## Magnesium vacancies in crystals that contain selenium: maximum shift of a host atom, outward shift of the neighbours and defect formation energy

The table below lists the maximum shift of a host atom, outward shift of the neighbours and defect formation energy of 14 magnesium vacancies in crystals that contain selenium, all calculated with PET-OMat-S in UPET.

| crystal | crystal structure | defect | max. shift of a host atom (Å) | mean outward shift of neighbours (Å) | defect formation energy (eV) |
|---|---|---|---|---|---|
| MgSe | rock salt | Mg vacancy, cell of 53 atoms | 0.086 | 0.061 | 0.5 |
| Mg7Te6Se | R-3m | Mg vacancy (site 4 of 4), cell of 41 atoms | 0.089 | 0.025 | 2.4 |
| Mg2Zn3TeSe4 | R3m | Mg vacancy (next to 1 Se and 3 Te), cell of 39 atoms | 0.263 | −0.229 | 2.7 |
| Mg2Zn3Te4Se | R3m | Mg vacancy (next to 4 Te), cell of 29 atoms | 0.275 | −0.261 | 3.0 |
| Mg3ZnSe4 | R-3m | Mg vacancy (site 1 of 2), cell of 31 atoms | 0.110 | 0.041 | 3.6 |
| Mg2Cd4Se3S3 | P-3m1 | Mg vacancy, cell of 35 atoms | 0.238 | 0.168 | 3.7 |
| Mg3Te2Se | I-4m2 | Mg vacancy (next to 4 Te), cell of 29 atoms | 0.260 | −0.237 | 3.8 |
| Mg6TeSe3S2 | P3m1 | Mg vacancy (next to 3 Se and 1 Te), cell of 47 atoms | 0.268 | −0.120 | 4.0 |
| MgZn3Se2S2 | P3m1 | Mg vacancy, cell of 31 atoms | 0.156 | −0.132 | 4.1 |
| MgZnSe2 | Cm | Mg vacancy (site 2 of 2), +0.8% biaxial strain in the (10-10) plane, cell of 31 atoms | 0.204 | −0.078 | 4.4 |
| SrMgSe2 | R-3m | Mg vacancy, −1.5% biaxial strain in the (0001) plane, cell of 27 atoms | 0.114 | 0.103 | 4.5 |
| Mg2SeS | Cm | Mg vacancy (site 6 of 6), cell of 35 atoms | 1.173 | −0.238 | 5.0 |
| MgCd2SeS2 | Cm | Mg vacancy, −2.4% biaxial strain in the (11-20) plane, cell of 23 atoms | 0.272 | −0.003 | 5.1 |
| Mg8SeS7 | P3m1 | Mg vacancy (site 7 of 8), cell of 47 atoms | 0.105 | 0.102 | 5.5 |

As a rough rule in this table, the outward shift of the neighbours is smaller for crystals whose maximum shift of a host atom is larger, although not every pair follows it. The trend breaks for the Mg vacancy in Mg2Cd4Se3S3 relative to the Mg vacancy in Mg7Te6Se, where a larger maximum shift of a host atom (0.238 Å rather than 0.089 Å) comes with an outward shift of the neighbours that is larger, namely 0.168 Å rather than 0.025 Å. The Mg vacancy in Mg2Zn3Te4Se and the Mg vacancy in MgCd2SeS2 are close in maximum shift of a host atom (0.275 Å compared with 0.272 Å) while their outward shift of the neighbours values, −0.261 Å and −0.003 Å, are well apart. The maximum shift of a host atom spans from 0.086 Å for the Mg vacancy in MgSe up to 1.173 Å for the Mg vacancy in Mg2SeS.

All defects here are neutral, with energies given for atoms exchanged with the pure elements.